For 18 crystals that contain gold, the mean nearest-neighbour distances were calculated with r2SCAN. The program used was VASP. The table below shows the results. The column with the mean atomic mass was not calculated. It is obtained from the formula of each crystal.

```
crystal            mean atomic mass (u)  mean nearest-neighbour distance (Å)
Li3AuO (Pm-3m)                     46.8                               2.1210
Y3Mg3Ag2Au (Amm2)                  83.6                               2.8834
Cs2AgAuO2 (C2/m)                  100.4                               2.3537
Cu2AgAu (I4/mmm)                  108.0                               2.6861
Au2As2P (C2/m)                    115.0                               2.3599
InAuSe2 (P-4m2)                   117.4                               2.6099
InCuAu (P-6m2)                    125.1                               2.6434
Cu3Au3Sn2 (P-6m2)                 127.4                               2.7283
InAgAu (R3m)                      139.9                               2.8759
InAuSn (P4/nmm)                   143.5                               2.8733
In5AgAu4 (Pm)                     147.0                               2.7935
LaAuSn (P6_3mc)                   151.5                               2.9394
AgAu (WC type)                    152.4                               2.9040
SrAuBi (P6_3/mmc)                 164.5                               3.0577
FeAu7 (Fm-3m)                     179.3                               2.8931
TiAu4Pt4 (Cm)                     179.6                               2.7400
Au3W (Fm-3m)                      193.7                               2.8036
Au8Pt (I4/mmm)                    196.8                               2.8840
```

SrAuBi has the largest mean nearest-neighbour distance, 3.0577 Å. Li3AuO has the smallest, 2.1210 Å. The table shows a tendency for the mean atomic mass to increase with the mean nearest-neighbour distance. Some crystals do not fit this tendency.

Y3Mg3Ag2Au and Cu3Au3Sn2 do not follow this tendency. Y3Mg3Ag2Au has the larger mean nearest-neighbour distance (2.8834 Å against 2.7283 Å), but its mean atomic mass is lower (83.6 u against 127.4 u). For Y3Mg3Ag2Au and FeAu7, the mean nearest-neighbour distance is 2.8834 Å and 2.8931 Å, respectively, which is nearly the same. The mean atomic mass is 83.6 u and 179.3 u, which is clearly different.